## Crystals of space group Cmm2: volume per atom and lattice parameter b

Below are volume per atom and lattice parameter b of 7 crystals of space group Cmm2, calculated with HSE06 using the unnamed code.

| crystal | volume per atom (Å³) | b (Å) |
|---|---|---|
| Zr2TiGeO8 | 11.23 | 6.61 |
| Zr2TiSiO8 | 10.79 | 6.54 |
| Zr2HfTiO8 | 12.07 | 6.77 |
| Cu3AsSe2S2 | 19.94 | 7.74 |
| YScAg2S4 | 20.57 | 9.13 |
| FeCu3Se2S2 | 20.79 | 7.84 |
| MnCu3Se2S2 | 21.88 | 8.06 |

Crystals with a larger volume per atom mostly have a larger lattice parameter b as well. Compare FeCu3Se2S2 with YScAg2S4. FeCu3Se2S2 has the larger volume per atom, 20.79 Å³ against 20.57 Å³, and still its lattice parameter b of 7.84 Å is smaller than the 9.13 Å of YScAg2S4. The 4 crystals that contain sulfur have a mean lattice parameter b of 8.19 Å, the others one of 6.64 Å.